## Calculated mean nearest-neighbour distance, bulk modulus and shear modulus of crystals of four elements

Here we have 6 crystals of four elements. For each one the table gives the mean nearest-neighbour distance, bulk modulus and shear modulus. These are calculated values, from HISS+SOC runs in the unnamed code.

| crystal | structure | mean nearest-neighbour distance (Å) | bulk modulus (GPa) | shear modulus (GPa) |
|---|---|---|---|---|
| Al4GeSb2Te | I-42m | 2.542 | 59 | 35.0 |
| Ga4GeSb2Te | I-42m | 2.526 | 58 | 38.0 |
| Li2TaNbSe6 | R3 | 2.454 | 49 | 27.1 |
| Li2Ga2Se3S | C2 | 2.361 | 44 | 22.2 |
| LiGaSeS | I2_12_12_1 | 2.348 | 46 | 23.6 |
| Li2Ga2SeS3 | C2 | 2.322 | 49 | 24.7 |

Now compare shear modulus and bulk modulus. Crystals with a higher shear modulus mostly have a higher bulk modulus as well. This is a tendency, not a strict rule. Here is a case that breaks the rule. Ga4GeSb2Te has a shear modulus of 38.0 GPa, Al4GeSb2Te one of 35.0 GPa. So the shear modulus is higher for Ga4GeSb2Te. Its bulk modulus is 58 GPa, though, and that is lower than 59 GPa for Al4GeSb2Te. Start with the extremes. Ga4GeSb2Te has the highest shear modulus in the table, at 38.0 GPa. Li2Ga2Se3S has the lowest, at 22.2 GPa. Compare two groups. Group one: the 3 crystals that contain sulfur, with a mean shear modulus of 23.5 GPa. Group two: the rest, with 33.4 GPa.